### The surface energy, mean nearest-neighbour distance and work function of films that contain gallium

The 10 films that contain gallium in the following table are characterised by their surface energy, mean nearest-neighbour distance and work function, each value being the result of a calculation with PBEsol in GPAW 26.7.0.

```
crystal        crystal structure    film  surface energy (J/m²)  mean nearest-neighbour distance (Å)  work function (eV)
GaCoAgAu(110)               P4mm   4.1 Å                   1.29                               2.4849                 4.7
AlGaAu(11-20)               R-3m   8.5 Å                   1.12                               2.6078                 4.6
TaAlGa2(100)               I-4m2   7.6 Å                   1.92                               2.6721                 4.5
Ga3Co(100)              P4_2/mnm   6.2 Å                   1.74                               2.3664                 4.3
LiGaGe(11-20)             P6_3mc  10.5 Å                   0.77                               2.5781                 4.1
TiGa(110)                 P4/mmm  15.7 Å                   1.64                               2.7654                 4.1
GaRu2Bi(001)                P2_1   5.1 Å                   0.80                               2.5390                 4.1
Al2Ga(001)                  C2/c   6.9 Å                   0.76                               2.8466                 4.0
YGa3(111)             Cu3Au type   9.7 Å                   1.08                               2.9096                 4.0
KGa2In2(100)              I4/mmm   9.2 Å                   0.55                               2.8490                 3.6
```

The work functions range from 3.6 eV for KGa2In2(100) up to 4.7 eV for GaCoAgAu(110). A tendency can be seen between the two properties, in that a larger work function usually comes with a smaller mean nearest-neighbour distance. A departure from this tendency is seen for TaAlGa2(100) and GaRu2Bi(001). Of the two, TaAlGa2(100) has the larger work function, 4.5 eV compared with 4.1 eV, whereas its mean nearest-neighbour distance, 2.6721 Å, is larger than the 2.5390 Å of GaRu2Bi(001).